This table gives calculated elastic constant C13, maximum zone-centre phonon frequency without LO shift and density of 10 crystals that contain mercury. The calculations were done with SevenNet-l3i5 in SevenNet. The mean atomic mass is not a calculated result. It follows from the chemical formula.

```
crystal	C13 (GPa)	max. phonon at Γ, no LO shift (cm⁻¹)	density (g/cm³)	mean atomic mass (u)
GaHg2 (P-62m)	24.55	75.04	10.470	157
Hg3SeS2 (P3m1)	34.16	258.44	7.278	124
CdHgTeS (P3m1)	26.02	238.68	6.235	118
HgSnPb4S6 (P-3m1)	45.06	246.86	7.178	112
BaHgS2 (R-3m)	24.34	336.72	4.180	101
Zn4HgTe2Se3 (R3m)	30.69	201.79	5.811	95
Be4HgTe5 (I-4m2)	35.21	462.42	5.746	87
Co6HgSn (R-3m)	136.42	243.87	10.665	84
Mn2Co4HgGe (R-3m)	133.54	284.86	10.248	77
CaMg2HgS4 (R3m)	46.40	321.10	4.260	52
```

No crystal in the table exceeds the elastic constant C13 of Co6HgSn, 136.42 GPa, and none falls below that of BaHgS2, 24.34 GPa. A higher mean atomic mass tends to come with a lower elastic constant C13. Compare Hg3SeS2 and BaHgS2. With 124 u, the mean atomic mass of Hg3SeS2 is higher than the 101 u of BaHgS2, yet its elastic constant C13, 34.16 GPa, is higher than 24.34 GPa. HgSnPb4S6 and Zn4HgTe2Se3 also run against the trend. The mean atomic mass of HgSnPb4S6 is higher (112 u against 95 u), but the elastic constant C13 of HgSnPb4S6, 45.06 GPa, is higher than the 30.69 GPa found for Zn4HgTe2Se3.